The band gaps shown for these 15 crystals that contain nitrogen come from G0W0@PBE calculations run in VASP. All structures come from an earlier relaxation with rev-vdW-DF2. No calculation is needed for the mean atomic mass, which the formula fixes.

| crystal | band gap (eV) | mean atomic mass (u) |
|---|---|---|
| BN (Fmm2) | 5.0 | 12.41 |
| BN (P-6m2) | 6.0 | 12.41 |
| BN (wurtzite) | 6.7 | 12.41 |
| BN (P6_3/mmc) | 5.1 | 12.41 |
| AlB2N3 (P6_3/mcm) | 4.5 | 15.10 |
| AlBN2 (Pmmn) | 4.7 | 16.45 |
| AlBN2 (P3m1) | 3.0 | 16.45 |
| AlB3PN3 (Imm2) | 2.1 | 16.55 |
| B6AsN5 (R32) | 2.6 | 17.48 |
| B3AsN2 (Cm) | 1.3 | 22.56 |
| B3SbN2 (P31m) | 1.9 | 30.37 |
| B2SbN3 (P6_3/mcm) | 0.9 | 30.90 |
| GaB3As2N2 (Pmm2) | 0.8 | 35.00 |
| YGa2BN4 (P3m1) | 2.0 | 36.90 |
| GaN (P-6m2) | 2.2 | 41.87 |

A larger band gap mostly goes with a lower mean atomic mass. GaN runs against this: its band gap is larger than that of B3AsN2 (2.2 eV against 1.3 eV), yet its mean atomic mass is higher (41.87 u against 22.56 u). The tendency also fails for YGa2BN4 compared with B2SbN3. Although YGa2BN4 has a larger band gap, 2.0 eV against 0.9 eV, its mean atomic mass is higher: 36.90 u against 30.90 u. Of the crystals listed, BN (wurtzite) has the largest band gap, at 6.7 eV, and GaB3As2N2 the smallest, at 0.8 eV. The 3 crystals that contain arsenic have a mean band gap of 1.6 eV. The others average 3.7 eV.